### Crystals of two elements: computed mean nearest-neighbour distance and minimum optical phonon frequency

The table lists 9 crystals of two elements. For each, the mean nearest-neighbour distance and minimum optical phonon frequency come from WC calculations run in Quantum ESPRESSO 7.5.

| crystal | mean nearest-neighbour distance (Å) | min. optical phonon at Γ (cm⁻¹) |
|---|---|---|
| NaAs3 (R-3m) | 2.45 | −87 |
| BaSn3 (Cu3Au type) | 3.46 | −54 |
| InSb (wurtzite) | 2.82 | 27 |
| InAs (wurtzite) | 2.64 | 37 |
| AuSn (NiAs type) | 2.82 | 53 |
| NaP3 (R-3m) | 2.24 | 54 |
| YSn3 (Cu3Au type) | 3.29 | 73 |
| TaPt3 (Cu3Au type) | 2.80 | 103 |
| Al3Rh (Cu3Au type) | 2.72 | 137 |

Al3Rh has the highest minimum optical phonon frequency in the table (137 cm⁻¹). The lowest minimum optical phonon frequency belongs to NaAs3 (−87 cm⁻¹). The minimum optical phonon frequency does not follow the mean nearest-neighbour distance in any clear way in this set.

If you see a negative number among the phonon frequencies, that is an imaginary frequency, so the structure would not be stable in this form.